## Log entry: refractive index and bulk modulus of crystals that contain barium

For 7 crystals that contain barium I ran PBEsol calculations in VASP 6.6.1 to get the refractive index and bulk modulus. The values are in the table.

```
crystal	structure	long-wavelength refractive index	bulk modulus (GPa)
BaCaTi2O6	Fm-3m	2.562	184.04
BaSrCu2S2F2	P4mm	2.392	72.95
BaCaZr2O6	Pmm2	2.158	140.72
BaO	rock salt	2.092	78.37
BaW2PbO8	I-4	2.072	68.54
BaTeO4	I4_1/a	1.907	62.31
BaBrF	P4/nmm	1.829	43.35
```

Of all rows, BaCaTi2O6 shows the highest bulk modulus, at 184.04 GPa. The lowest bulk modulus belongs to BaBrF, at 43.35 GPa. On the whole the bulk modulus goes up with the refractive index, with some exceptions. BaSrCu2S2F2 and BaCaZr2O6 do not fit the trend: refractive index 2.392 against 2.158, yet bulk modulus 72.95 GPa against 140.72 GPa, so the bulk modulus of BaSrCu2S2F2 is lower.